Tellurium-doped crystals that contain sulfur compared by distance to the site's neighbours and gap between filled and empty levels

The table lists the distance to the site's neighbours and gap between filled and empty levels of 11 tellurium-doped crystals that contain sulfur, all calculated with PBE+D3(BJ) in GPAW.

| crystal | crystal structure | defect | mean distance to neighbours (Å) | gap between filled and empty levels (eV) |
|---|---|---|---|---|
| Sn3SeS5 | P3m1 | Te-doped, cell of 36 atoms | 2.8588 | 0.75 |
| ZrSnS4 | P2/m | Te-doped, cell of 24 atoms | 2.9349 | 0.00 |
| WS2 | P6_3/mmc | Te-doped, cell of 24 atoms | 2.6977 | 0.80 |
| GaIn3Se3S | P3m1 | Te-doped, cell of 32 atoms | 2.7966 | 0.50 |
| ZrHfSe3S | P3m1 | Te-doped, cell of 24 atoms | 2.8628 | 0.04 |
| Ga2SeS | R3m | Te-doped, cell of 28 atoms | 2.6482 | 1.06 |
| ZrHfSe2S2 | P-3m1 | Te-doped, cell of 24 atoms | 2.8713 | 0.13 |
| GaSBr | Pmmn | Te-doped, cell of 24 atoms | 2.6721 | 0.32 |
| MoSeS | C2/m | Te-doped, cell of 24 atoms | 2.6853 | 0.69 |
| WSeS | R3m | Te-doped, cell of 36 atoms | 2.6917 | 0.84 |
| ZrHfSeS3 | P3m1 | Te-doped, cell of 24 atoms | 2.8634 | 0.07 |

At 1.06 eV, the gap between filled and empty levels of Te-doped Ga2SeS is the largest in the table. At the other end stands Te-doped ZrSnS4, whose gap between filled and empty levels of 0.00 eV is the smallest. The distance to the site's neighbours and the gap between filled and empty levels largely run against each other: a larger distance to the site's neighbours usually comes with a smaller gap between filled and empty levels.

Not every pair fits, however. Compared with Te-doped GaSBr, Te-doped Sn3SeS5 has the larger distance to the site's neighbours, 2.8588 Å against 2.6721 Å, and still its gap between filled and empty levels of 0.75 eV is larger than the 0.32 eV of Te-doped GaSBr. The same departure appears when Te-doped WS2 is set against Te-doped MoSeS, since Te-doped WS2 has the larger distance to the site's neighbours of the two (2.6977 Å versus 2.6853 Å) while its gap between filled and empty levels is larger, at 0.80 eV as opposed to 0.69 eV. Te-doped Sn3SeS5 and Te-doped ZrHfSe3S have nearly the same distance to the site's neighbours, 2.8588 Å and 2.8628 Å, but clearly different gaps between filled and empty levels, 0.75 eV and 0.04 eV.